Effective electron mass, Young's modulus and formation energy of crystals that contain indium

Calculated effective electron mass, Young's modulus and formation energy for 12 crystals that contain indium. Method: LDA. Code: VASP.

| crystal | electron mass (mₑ) | Young's modulus (GPa) | formation energy (eV/atom) |
|---|---|---|---|
| Al2GaInO6 (Cm) | 0.30 | 114 | -2.673 |
| ScGaIn2O6 (R3) | 0.29 | 200 | -2.474 |
| ScIn3O6 (R3) | 0.28 | 186 | -2.414 |
| YScInN3 (Imm2) | 0.38 | 280 | -1.432 |
| ScInN2 (Pmmn) | 0.66 | 304 | -1.137 |
| YScGaInN4 (P2/m) | 0.47 | 218 | -1.085 |
| YInN2 (P3m1) | 0.12 | 91 | -0.988 |
| YInAg2S4 (I-4) | 0.26 | 26 | -0.852 |
| Li5InTeN2 (P4/mmm) | 0.22 | 68 | -0.539 |
| Al2Ga2InP5 (Imm2) | 0.34 | 118 | -0.436 |
| GaIn2P3 (Imm2) | 0.07 | 101 | -0.271 |
| AlIn4As2P3 (R3m) | 0.04 | 86 | -0.253 |

Trend: larger effective electron mass, higher Young's modulus. It holds for most rows, not all. Compare YInAg2S4 and GaIn2P3. YInAg2S4 has the larger effective electron mass, 0.26 mₑ against 0.07 mₑ. But its Young's modulus is lower, 26 GPa against 101 GPa.

For Young's modulus, ScInN2 is at the top with 304 GPa and YInAg2S4 at the bottom with 26 GPa. Mean Young's modulus for the 5 crystals that contain scandium: 238 GPa. For the rest: 86 GPa.